**Crystals of space group Pmna: computed volume per atom and density**

The table lists the volume per atom and density of 6 crystals of space group Pmna, which we calculate with PBEsol in VASP 6.6.1. Unlike the other columns, the mean atomic mass results from the formula alone.

```
crystal    volume per atom (Å³)  density (g/cm³)  mean atomic mass (u)
CuPtO2                     11.7            10.32                  72.7
Sr2HfSnO6                  13.4             7.06                  56.8
Sr2ZrHfO6                  13.6             6.61                  54.1
TaPb2BiO6                  15.0             9.94                  90.0
SnSb                       27.6             7.23                 120.2
GeSn                       28.4             5.59                  95.7
```

GeSn gives the largest volume per atom, 28.4 Å³. At the other end, CuPtO2 gives 11.7 Å³. Sorting by mean atomic mass, we find that the volume per atom mostly rises along with it. CuPtO2 departs from this tendency. Its mean atomic mass is higher than that of Sr2ZrHfO6 (72.7 u against 54.1 u), but its volume per atom is smaller (11.7 Å³ against 13.6 Å³). The 3 crystals that contain tin have a mean volume per atom of 23.1 Å³, and the others have one of 13.4 Å³.